For 8 point defects in crystals that contain arsenic, the outward shift of the neighbours and defect formation energy were calculated with PBE, using the unnamed code. The values are collected below.

| crystal | crystal structure | defect | mean outward shift of neighbours (Å) | defect formation energy (eV) |
|---|---|---|---|---|
| RuAs2 | Pnnm | Ru vacancy, cell of 23 atoms | -0.063 | 2.9 |
| In3Sb2As | C222_1 | Sb-on-As antisite, cell of 24 atoms | 0.126 | 0.3 |
| Ga2AsN | Cm | N vacancy (site 1 of 4), cell of 31 atoms | 0.116 | 1.3 |
| GaB6As | C2 | As-on-Ga antisite (site 1 of 2), cell of 32 atoms | 0.018 | -0.8 |
| In4SbAs2P | Pmm2 | P-on-Sb antisite, cell of 32 atoms | -0.202 | -0.2 |
| InAs | zinc blende | In vacancy, cell of 31 atoms | -0.296 | 3.4 |
| Al2In2Sb3As | Pm | Al-on-In antisite (site 4 of 4), cell of 32 atoms | -0.125 | -0.2 |
| GaInAs2 | R3m | In-on-Ga antisite (site 1 of 2), cell of 32 atoms | 0.114 | 0.2 |

No crystal here has a defect formation energy above that of the In vacancy in InAs, which is 3.4 eV, and none has one below that of the As-on-Ga antisite in GaB6As, which is -0.8 eV. The defect formation energies do not follow the outward shifts of the neighbours in any clear way in these data. Taking only the 3 crystals that contain antimony, the mean defect formation energy comes to 0.0 eV, against 1.4 eV for the remaining ones.

For these energies, the defects are taken as neutral and the atoms are exchanged with the pure elements.